# Computed density of states near the Fermi level and substitution energy for point defects in crystals that contain rhenium

Each row is one of 6 point defects in crystals that contain rhenium, and the columns give its density of states near the Fermi level and substitution energy as calculated with PBEsol using Quantum ESPRESSO.

\begin{tabular}{lrrrr}
\hline
crystal & crystal structure & defect & DOS within 0.4 eV of the Fermi level (states/eV per atom) & substitution energy (eV) \\
\hline
Re & hcp & Mo-doped, cell of 36 atoms & 0.8 & 0.516 \\
Re2MoO9 & Cmmm & N-doped, cell of 24 atoms & 0.2 & 3.570 \\
ReW2O9 & Cmmm & Ta-doped, cell of 24 atoms & 0.1 & -1.778 \\
Re3N & Amm2 & W-doped, +3\% biaxial strain in the (11-20) plane, cell of 32 atoms & 0.5 & 0.145 \\
Re4As6S3 & R3m & V-doped, cell of 26 atoms & 0.3 & -0.101 \\
Re2C & P6\_3/mmc & S-doped, cell of 24 atoms & 0.3 & 1.133 \\
\hline
\end{tabular}

The highest substitution energy in the table belongs to N-doped Re2MoO9 (3.570 eV), the lowest to Ta-doped ReW2O9 (−1.778 eV). Compare the substitution energy and density of states near the Fermi level columns: no clear pattern links them.

We treat the defects as neutral and take the pure elements as the source and sink of atoms for their energies.